## Calculated densities of states near the Fermi level of crystals that contain nitrogen

For 19 crystals that contain nitrogen, the densities of states near the Fermi level were calculated with WC, using SIESTA, and the results are collected in the following table. Relaxation of the crystal structures was carried out in advance with r2SCAN. Of the quantities listed, only the mean atomic mass is independent of the calculations, since it is fixed by the formula.

```
crystal,structure,DOS within 0.2 eV of the Fermi level (states/eV per atom),mean atomic mass (u)
Hf2CN,Pmmn,0.190,95.75
W2MoN3,Amm2,0.520,84.28
Zr2Hf2N3,R3m,0.641,83.06
W3Mo2N5,Cm,0.511,81.35
TaMoN2,Pmma,0.453,76.23
TaNbN2,Pmma,0.192,75.47
ZrTaN2,Pmma,0.406,75.05
Hf2Nb2CN3,P4mm,0.342,74.60
TaNb2N3,Immm,0.466,68.13
Ta2Nb2VN5,P-6m2,0.099,66.87
HfTiN2,Pmmn,0.348,63.59
HfTiN2,C2/m,0.397,63.59
TiMo2N,P4/nmm,0.610,63.44
Nb2Cr2CN,P4mm,0.417,52.64
V3GeN,Cmcm,0.764,47.89
ZrTi2CN2,P3m1,0.381,37.83
Ti2N,rutile,0.487,36.58
Ti3V2N5,Immm,0.629,31.55
Ti3CN2,Immm,0.360,30.60
```

The table offers no clear connection between the mean atomic mass of a crystal and its density of states near the Fermi level. At the extremes of the table are V3GeN, whose density of states near the Fermi level of 0.764 states/eV per atom is the highest density of states near the Fermi level listed, and Ta2Nb2VN5, whose density of states near the Fermi level of 0.099 states/eV per atom is the lowest density of states near the Fermi level.